Here 14 crystals that contain indium appear with their maximum zone-centre phonon frequency without LO shift and bulk modulus, each computed with PBE using the unnamed code.

| crystal | structure | max. phonon at Γ, no LO shift (cm⁻¹) | bulk modulus (GPa) |
|---|---|---|---|
| Al3InO6 | R-3 | 744.13 | 203.2 |
| Al5InN6 | P31m | 741.07 | 180.0 |
| AlInCu2O4 | P-3m1 | 718.16 | 138.3 |
| Li3InB | Pm-3m | 604.95 | 28.5 |
| GaInAs2N4 | P3m1 | 588.23 | 108.7 |
| InN | wurtzite | 539.82 | 121.8 |
| In5AsN4 | Imm2 | 515.23 | 98.2 |
| GaIn2As2N | Imm2 | 472.68 | 65.1 |
| In2PN | P-4m2 | 416.50 | 81.3 |
| AlIn2As2N | Imm2 | 407.62 | 72.1 |
| GaIn4P5 | I-4m2 | 331.54 | 62.1 |
| GaIn2Sb2P | Cm | 315.92 | 45.7 |
| In2AsP | R3m | 288.75 | 53.5 |
| GaIn3Sb4 | Cm | 185.05 | 38.0 |

The table shows a tendency for the bulk modulus to increase with the maximum zone-centre phonon frequency without LO shift. Li3InB and AlIn2As2N go against this tendency: Li3InB has the higher maximum zone-centre phonon frequency without LO shift (604.95 cm⁻¹ against 407.62 cm⁻¹), yet its bulk modulus is lower (28.5 GPa against 72.1 GPa). Al3InO6 has the highest bulk modulus in the table, 203.2 GPa, and Li3InB the lowest, 28.5 GPa.